**Films with (100) faces that contain selenium: electron affinity, ionisation energy and band gap**

The table below lists the electron affinity, ionisation energy and band gap of 7 films with (100) faces that contain selenium. All values were calculated with LAK in VASP. The atomic positions and cell shapes were taken from an earlier relaxation with PBEsol.

```
crystal           crystal structure                     film  electron affinity (eV)  ionisation energy (eV)  band gap (eV)
Cd2Hg3Te4Se(100)               Imm2                    9.1 Å                     4.0                   5.245            1.2
ZrHfSe4(100)                  I-4m2                    5.3 Å                     4.8                   6.109            1.3
LaCuSeO(100)                 P4/nmm                    4.0 Å                     2.7                   4.038            1.3
Hf2SeO3(100)                      –  10 Å, Se at the surface                     4.7                   5.952            1.3
BaSeS3(100)                  P2_1/m                   16.3 Å                     3.4                   5.062            1.6
Zn5TeSeS3(100)                 Imm2                    5.9 Å                     3.4                   5.250            1.8
Be4CdSe5(100)                 I-4m2                    7.4 Å                     3.1                   5.395            2.3
```

The ionisation energy ranged from 4.038 eV for LaCuSeO(100) to 6.109 eV for ZrHfSe4(100). In most cases, a larger electron affinity was accompanied by a higher ionisation energy. This did not hold for Cd2Hg3Te4Se(100) and Be4CdSe5(100). The electron affinity of Cd2Hg3Te4Se(100), 4.0 eV, exceeded that of Be4CdSe5(100), 3.1 eV, but the ionisation energy of Cd2Hg3Te4Se(100) was lower, at 5.245 eV against 5.395 eV.